Point defects in crystals that contain tellurium and their calculated change in volume per atom and substitution energy

The table below lists the change in volume per atom and substitution energy of 11 point defects in crystals that contain tellurium, all of which were calculated with PBEsol in GPAW.

\begin{tabular}{lrrrr}
\hline
crystal & crystal structure & defect & change in volume (\%) & substitution energy (eV) \\
\hline
Cu2HgSiTe4 & I-42m & Ga-doped, cell of 32 atoms & 0.369 & -0.6 \\
GeTe & R3m & Al-doped, cell of 32 atoms & -0.964 & -0.1 \\
Cd2Hg2Te3Se & P3m1 & I-doped, cell of 32 atoms & 2.673 & -0.1 \\
Sn2TeSe & R-3m & In-doped, cell of 28 atoms & -0.489 & 0.2 \\
Te2S & C2 & P-doped, cell of 24 atoms & -2.994 & 0.4 \\
Zn2TeSe & P3m1 & I-doped, cell of 36 atoms & 1.495 & 0.8 \\
Zn2CdTeS2 & P3m1 & Cl-doped, cell of 36 atoms & 2.261 & 0.9 \\
Sn2TeS & R-3m & Cu-doped, cell of 28 atoms & -1.843 & 1.0 \\
TlMo3Te3 & P6\_3/m & Zn-doped, cell of 28 atoms & -1.292 & 1.0 \\
Cd4TeSeS2 & P3m1 & Au-doped, cell of 32 atoms & -0.950 & 1.9 \\
ZnCdTe2 & R3m & Sb-doped, cell of 28 atoms & 2.213 & 2.1 \\
\hline
\end{tabular}

- The calculated substitution energy reaches its largest value for Sb-doped ZnCdTe2, namely 2.1 eV, and its smallest for Ga-doped Cu2HgSiTe4, namely -0.6 eV.
- No evident connection between the substitution energy and the change in volume per atom can be read from the table.
- If only the 4 crystals that contain cadmium are considered, the average substitution energy is 1.2 eV, whereas the other crystals give an average of 0.4 eV.

The defects are neutral, and their energies refer to atoms exchanged with the pure elements.